Listed here are 11 point defects in crystals that contain indium together with their distance to the site's neighbours and substitution energy, each obtained from a PBE+D3(BJ) calculation in GPAW.

| crystal | crystal structure | defect | mean distance to neighbours (Å) | substitution energy (eV) |
|---|---|---|---|---|
| GaInTeSe | P3m1 | Si-doped, cell of 32 atoms | 2.608 | 1.389 |
| GaInTe2 | P-6m2 | Hg-doped, cell of 32 atoms | 2.820 | 0.569 |
| Ga2In2Se3S | P3m1 | Br-doped, cell of 32 atoms | 2.785 | 0.757 |
| GaIn3Se2S2 | P3m1 | Zn-doped, −3% biaxial strain in the (0001) plane, cell of 32 atoms | 2.477 | 0.837 |
| GaIn3Se3S | P3m1 | Hg-doped, cell of 32 atoms | 2.697 | 1.196 |
| InS | P6_3/mmc | Cd-doped, cell of 32 atoms | 2.586 | 0.921 |
| Ga3InTe4 | P3m1 | Cd-doped, cell of 32 atoms | 2.741 | 0.546 |
| Ga3InSe4 | P3m1 | Si-doped, cell of 32 atoms | 2.405 | 1.635 |
| Ga3InSe3S | P3m1 | I-doped, cell of 32 atoms | 2.841 | 1.060 |
| InSe | P6_3/mmc | Sn-doped, cell of 32 atoms | 2.770 | 1.048 |
| In2SeS | P-6m2 | Bi-doped, cell of 32 atoms | 2.920 | 2.040 |

Of all entries, Si-doped Ga3InSe4 has the smallest distance to the site's neighbours at 2.405 Å, and Bi-doped In2SeS the largest at 2.920 Å. The distance to the site's neighbours does not follow the substitution energy in any clear way here. All defects here are neutral. Their energies refer to atoms exchanged with the pure elements.